### A table of transverse speed of sound, volume per atom and Young's modulus for crystals of space group I4mm

Calculations with PET-OMat-S, carried out in UPET, give the transverse speed of sound, volume per atom and Young's modulus of the 7 crystals of space group I4mm listed below.

```
crystal    transverse speed of sound (km/s)  volume per atom (Å³)  Young's modulus (GPa)
BaFe2AsP                               2.68                 19.18                    112
FeCoNi                                 2.55                 11.12                    154
MoSiGe                                 4.32                 14.45                    333
WSiGe                                  3.58                 14.52                    335
Ta4Se3SN4                              2.65                 13.85                    193
LaGa3Rh                                1.77                 20.21                     64
BaCuGe3                                2.11                 21.84                     73
```

On the whole, a higher Young's modulus goes with a higher transverse speed of sound in this table. An exception to the tendency is found in FeCoNi and BaFe2AsP, where the Young's modulus is higher for FeCoNi (154 GPa versus 112 GPa) while the transverse speed of sound of FeCoNi is lower (2.55 km/s versus 2.68 km/s). Of all the entries, MoSiGe reaches the highest transverse speed of sound and LaGa3Rh the lowest transverse speed of sound, at 4.32 km/s and 1.77 km/s respectively. Averaged over the 3 crystals that contain germanium, the transverse speed of sound is 3.34 km/s. For the remaining crystals the mean is 2.41 km/s.